For 8 crystals of space group I-42m, density and mean nearest-neighbour distance were calculated with PET-OMat-S using UPET. The results are given below. Unlike the other quantities, the mean atomic mass requires no calculation of the crystal. It is fixed by the formula.

\begin{tabular}{lrrr}
\hline
crystal & density (g/cm³) & mean nearest-neighbour distance (Å) & mean atomic mass (u) \\
\hline
Zr3HfS8 & 4.7 & 2.51 & 59.05 \\
ZnIn2S4 & 4.0 & 2.40 & 60.47 \\
In2CdS4 & 4.2 & 2.51 & 67.18 \\
Zn2InCuSe4 & 5.3 & 2.48 & 78.13 \\
Al3GaSb4 & 4.4 & 2.70 & 79.71 \\
In2CdSe4 & 5.2 & 2.65 & 93.99 \\
Ga2InCuTe4 & 5.2 & 2.70 & 103.53 \\
CdAg2SiTe4 & 5.5 & 2.67 & 108.33 \\
\hline
\end{tabular}

In general, where the mean atomic mass is higher, the mean nearest-neighbour distance is larger too. Compare Zn2InCuSe4 (mean atomic mass 78.13 u, mean nearest-neighbour distance 2.48 Å) with Zr3HfS8 (mean atomic mass 59.05 u, mean nearest-neighbour distance 2.51 Å). Here the crystal with the higher mean atomic mass has the smaller mean nearest-neighbour distance.